**Computed lattice parameter a and elastic constant C44 for crystals of space group I4/mmm**

Calculations with WC, run in SIESTA, provide the lattice parameter a and elastic constant C44 of the 17 crystals of space group I4/mmm below.

| crystal | a (Å) | C44 (GPa) |
|---|---|---|
| Y2AuO4 | 4.056 | 0.7 |
| Na | 4.234 | 6.7 |
| BaAu2Se2 | 4.183 | 12.6 |
| Sn | 4.001 | 13.8 |
| Zr2N2O | 3.999 | 14.7 |
| BaCu2Se2 | 4.029 | 14.7 |
| BaAg2Se2 | 4.176 | 19.0 |
| BaLi2Se2 | 4.114 | 22.0 |
| Ti2N2O | 3.765 | 27.2 |
| Mg3Sn2As2O2 | 4.200 | 29.9 |
| Mg | 3.668 | 35.2 |
| Mg3Pb2As2O2 | 4.221 | 40.4 |
| Sr2TiO4 | 3.877 | 73.0 |
| Y2GaN3 | 3.386 | 105.3 |
| Sc2GaN3 | 3.132 | 154.6 |
| NbSi2 | 3.264 | 183.8 |
| WSi2 | 3.212 | 206.6 |

- The elastic constant C44 ranges from 0.7 GPa for Y2AuO4 to 206.6 GPa for WSi2.
- Crystals with a larger lattice parameter a tend to have a lower elastic constant C44, though not in every case.
- Mg3Pb2As2O2 runs against this trend. Its lattice parameter a is larger than that of Sn (4.221 Å against 4.001 Å), yet its elastic constant C44 is higher (40.4 GPa against 13.8 GPa).
- The elastic constant C44 neither rises nor falls all the way along BaCu2Se2 14.7 GPa, BaAg2Se2 19.0 GPa, BaAu2Se2 12.6 GPa, where a single element descends its group.